Screening of crystals of space group P4/mmm by net spin moment per atom and density of states near the Fermi level

For this screening we calculated the net spin moment per atom and density of states near the Fermi level of 8 crystals of space group P4/mmm using revPBE as implemented in Quantum ESPRESSO, and the results are collected in the table. The geometries used here come from an earlier relaxation with PBEsol. Unlike the other columns, the mean atomic mass is taken straight from the formula.

| crystal | mean atomic mass (u) | net moment per atom (μB) | DOS within 0.2 eV of the Fermi level (states/eV per atom) |
|---|---|---|---|
| Sr2MnAlO6 | 35.3 | 0.23 | 0.6 |
| CdFeO2 | 50.1 | 0.79 | 0.5 |
| BaSrRu2O6 | 52.3 | 0.36 | 0.5 |
| CaFeO2 | 32.0 | 0.73 | 0.4 |
| Sr2CrCuO4 | 44.3 | 0.47 | 0.3 |
| Sr2CrAgO4 | 49.9 | 0.49 | 0.2 |
| Sr2VMnO6 | 37.7 | 0.28 | 0.2 |
| Sr2MnFeO6 | 38.2 | 0.66 | 0.2 |

The net spin moment per atom spans from 0.23 μB for Sr2MnAlO6 up to 0.79 μB for CdFeO2. Across this set, knowing the net spin moment per atom of a crystal says little about its mean atomic mass.